Point defects in crystals that contain hafnium: calculated distance to the site's neighbours and change in volume per atom

Calculations with PBEsol in Quantum ESPRESSO 7.5 supplied the distance to the site's neighbours and change in volume per atom shown here for 9 point defects in crystals that contain hafnium.

<table>
<tr><th>crystal</th><th>crystal structure</th><th>defect</th><th>mean distance to neighbours (Å)</th><th>change in volume (%)</th></tr>
<tr><td>ZrHfSi2O8</td><td>I-4m2</td><td>16.7% Ga</td><td>1.80</td><td>1.9</td></tr>
<tr><td>ZrHfGe2S8</td><td>P422</td><td>6.25% N</td><td>1.88</td><td>-2.7</td></tr>
<tr><td>HfTi3O8</td><td>Cm</td><td>16.7% Sb</td><td>2.00</td><td>2.8</td></tr>
<tr><td>Ba2HfPbO6</td><td>P4/mmm</td><td>Sb-doped, cell of 40 atoms</td><td>2.02</td><td>-0.2</td></tr>
<tr><td>HfTiC2</td><td>C2/m</td><td>25% Nb</td><td>2.23</td><td>1.0</td></tr>
<tr><td>ZrHf3N4</td><td>P4/mmm</td><td>O-doped, cell of 32 atoms</td><td>2.31</td><td>0.0</td></tr>
<tr><td>Zr5HfN6</td><td>Pmmm</td><td>P-doped, cell of 24 atoms</td><td>2.45</td><td>4.3</td></tr>
<tr><td>YHfC4</td><td>Pmmm</td><td>25% Ca</td><td>2.79</td><td>0.5</td></tr>
<tr><td>HfFe2</td><td>cubic Laves</td><td>12.5% Zr</td><td>2.90</td><td>0.3</td></tr>
</table>

No clear relation between distance to the site's neighbours and change in volume per atom appears in this table. Close in distance to the site's neighbours, at 2.00 Å and 2.02 Å, the crystals HfTi3O8 with 16.7% Sb and Sb-doped Ba2HfPbO6 still differ markedly in change in volume per atom, with 2.8 % and -0.2 %. HfFe2 with 12.5% Zr has the largest distance to the site's neighbours in the table, at 2.90 Å, and ZrHfSi2O8 with 16.7% Ga the smallest, at 1.80 Å. Averaged over the 3 crystals that contain oxygen, the distance to the site's neighbours is 1.94 Å. For the rest, it is 2.43 Å.